Point defects in crystals that contain nitrogen: change in volume per atom, density of states near the Fermi level and distance to the site's neighbours

Here are 11 point defects in crystals that contain nitrogen. Their change in volume per atom, density of states near the Fermi level and distance to the site's neighbours were calculated with HSE06 in the unnamed code.

```
crystal    crystal structure                      defect  change in volume (%)  DOS within 0.4 eV of the Fermi level (states/eV per atom)  mean distance to neighbours (Å)
Ta4Nb4CN3               P3m1   W-doped, cell of 48 atoms                  -0.3                                                       0.32                            2.140
Ti2GaN              P6_3/mmc                       25% C                   1.4                                                       0.30                            2.077
B7P2N5                   R3m                    16.7% Te                   2.3                                                       0.07                            2.139
Ti2N                I4_1/amd                       25% V                  -3.8                                                       0.35                            1.980
Sc3InN2             P6_3/mmc                       25% P                   8.6                                                       0.26                            2.510
Y4HfN5                  I4/m   B-doped, cell of 30 atoms                   2.2                                                       0.09                            2.421
NbN                  WC type                      25% Zn                  -0.8                                                       0.32                            2.246
Ti2InN              P6_3/mmc  Ga-doped, cell of 32 atoms                  -1.2                                                       0.35                            2.974
TiN                rock salt                    6.25% Pd                   1.8                                                       0.35                            2.265
TaMoN                 P4/nmm                    12.5% As                   5.4                                                       0.20                            2.424
Ti2AlN              P6_3/mmc                    12.5% Si                  -0.9                                                       0.33                            2.857
```

A larger change in volume per atom usually goes with a lower density of states near the Fermi level. Compare TiN with 6.25% Pd and NbN with 25% Zn: the change in volume per atom of TiN with 6.25% Pd is larger (1.8 % against -0.8 %), while its density of states near the Fermi level is higher (0.35 states/eV per atom against 0.32 states/eV per atom). The 5 crystals that contain titanium have a mean change in volume per atom of -0.5 %, the others 2.9 %.